# Computed values of maximum atomic spin moments for crystals that contain oxygen

The maximum atomic spin moments of 12 crystals that contain oxygen were calculated with r2SCAN by means of VASP. The values are reported in the table below. Relaxation of the crystal structures had been carried out with PBEsol before the present calculations were made. The mean atomic mass given in the table is not a result of the calculations but follows directly from the formula.

| crystal | structure | mean atomic mass (u) | max. spin moment of an atom (μB) |
|---|---|---|---|
| Hf2TiNbO8 | P1 | 52.15 | 0.59 |
| Ti3WO8 | C222 | 37.95 | 0.62 |
| HfTi2WO8 | C222 | 48.84 | 0.85 |
| TiTaV2O8 | P2/m | 38.22 | 1.43 |
| SrCaRu2O6 | I-42m | 42.58 | 1.44 |
| NiP2O6 | P-31m | 24.07 | 1.73 |
| NbVSe2O2 | Cmmm | 55.63 | 1.74 |
| YVO3 | Pnma | 37.57 | 1.82 |
| TiCo2BiO6 | R3 | 47.07 | 2.50 |
| Li4NbCo3O8 | R-3m | 26.59 | 2.79 |
| ScMn2BiO6 | R3 | 45.98 | 4.07 |
| GaFeSb2O6 | R3 | 46.51 | 4.08 |

The maximum atomic spin moment ranges from 0.59 μB for Hf2TiNbO8 to 4.08 μB for GaFeSb2O6. When the entries are compared, no systematic connection is found between the mean atomic mass and the maximum atomic spin moment. For TiCo2BiO6 and GaFeSb2O6 the mean atomic mass is practically the same, 47.07 u against 46.51 u. The maximum atomic spin moment, however, is 2.50 μB in the one case and 4.08 μB in the other.